# Computed volume per atom and density for a set of crystals of four elements

Calculations with rigid-ion Morse in LAMMPS 22 Jul 2025 provide the volume per atom and density of 9 crystals of four elements, which are set out in the table below. It should be kept in mind that the mean atomic mass is determined by the formula and is not an outcome of the calculations.

<table>
<tr><th>crystal</th><th>volume per atom (Å³)</th><th>density (g/cm³)</th><th>mean atomic mass (u)</th></tr>
<tr><td>Li2MgGeO4 (C2/m)</td><td>8.895</td><td>4.08</td><td>22</td></tr>
<tr><td>Ba2CoSi2O7 (P-42_1m)</td><td>15.714</td><td>4.42</td><td>42</td></tr>
<tr><td>CaMgGe4O10 (P1)</td><td>11.255</td><td>4.75</td><td>32</td></tr>
<tr><td>ZrSi2GeO8 (P-1)</td><td>9.648</td><td>4.99</td><td>29</td></tr>
<tr><td>BaSc2ZrO6 (I-42m)</td><td>13.003</td><td>5.29</td><td>41</td></tr>
<tr><td>ZrSiGe2O8 (P2/m)</td><td>10.032</td><td>5.41</td><td>33</td></tr>
<tr><td>Ti2GeSnO8 (Immm)</td><td>10.577</td><td>5.43</td><td>35</td></tr>
<tr><td>CaZnSn2O6 (R3)</td><td>12.265</td><td>5.94</td><td>44</td></tr>
<tr><td>SiGeSn2O8 (P2/m)</td><td>10.358</td><td>6.23</td><td>39</td></tr>
</table>

Of all the crystals listed, Ba2CoSi2O7 shows the largest volume per atom (15.714 Å³), while the smallest volume per atom belongs to Li2MgGeO4 (8.895 Å³). As a rough tendency, rather than a strict rule, the volume per atom is larger for those crystals whose mean atomic mass is higher. SiGeSn2O8 runs against this tendency: its mean atomic mass of 39 u is higher than that of CaMgGe4O10 (32 u), yet its volume per atom, 10.358 Å³, is smaller than the 11.255 Å³ found for CaMgGe4O10. The 6 crystals that contain germanium have a mean volume per atom of 10.127 Å³, while the remaining ones have a mean of 13.661 Å³.